# Computed minimum direct gaps of crystals that contain silicon

The table below lists the minimum direct gaps of 10 crystals that contain silicon, calculated with mBJ in VASP. The structures were not relaxed in these runs. They had been relaxed earlier with PBEsol. No calculation was needed for the mean atomic mass, which followed from the formula.

```
crystal	structure	mean atomic mass (u)	minimum direct gap (eV)
Zr2SiGeO8	Cmm2	34.26	4.114
SiGeO4	Pmmm	27.45	4.734
ZrSi3O8	C2	25.29	6.844
ZrSi3Sn2O12	P1	33.60	4.334
SiGeSnO6	P2	35.05	5.144
TiSiGeN4	Cm	29.23	0.906
Fe3RuSi4	R3	47.62	0.361
HfSiO4	C2/m	45.10	6.583
Si3Ge	Fmm2	39.22	1.010
HfSiGeO6	P2	41.69	7.408
```

HfSiGeO6 came out with the largest minimum direct gap, 7.408 eV. At the other end, Fe3RuSi4 gave 0.361 eV. Sorting the entries by mean atomic mass did not bring any order into the minimum direct gap. Of the entries, 7 contain oxygen. Their mean minimum direct gap was 5.594 eV, against 0.759 eV for the others.